The table below contains 12 crystals that contain tungsten, together with their density and mean nearest-neighbour distance as calculated in SIESTA with WC. The mean atomic masses are obtained from the formulas, not from the calculations.

```
crystal         mean atomic mass (u)  density (g/cm³)  mean nearest-neighbour distance (Å)
Ag3W5 (C2/m)                     155           15.915                               2.6307
CoCuW6 (Pm-3)                    153           17.291                               2.5120
TaWN (P3m1)                      126           16.452                               2.1408
TiWTe8 (P422)                    125            7.242                               2.8483
NbWMo2 (P2/m)                    117           12.122                               2.7437
HfTaWN3 (P3m1)                    98           15.140                               2.1883
Cu5W (P6_322)                     84           11.427                               2.5519
ZrWN2 (P-3m1)                     76           11.458                               2.2149
HfWO4 (Pmmm)                      71            9.959                               2.0239
ReWO6 (P4/mmm)                    58            7.130                               1.8831
WO3 (Im-3)                        58            6.938                               1.9072
WB4 (Immm)                        45            8.835                               1.8816
```

The highest density in the table belongs to CoCuW6, at 17.291 g/cm³, and the lowest to WO3, at 6.938 g/cm³. The table shows a tendency for the mean atomic mass to be higher in crystals whose density is higher. The tendency does not hold for every pair. For ZrWN2, the density is higher than for TiWTe8 (11.458 g/cm³ and 7.242 g/cm³), but the mean atomic mass is lower (76 u and 125 u). The lower density of TiWTe8 compared with ZrWN2 arises because its atoms occupy more room (28.72 Å³ against 10.98 Å³ per atom). This outweighs their greater mass.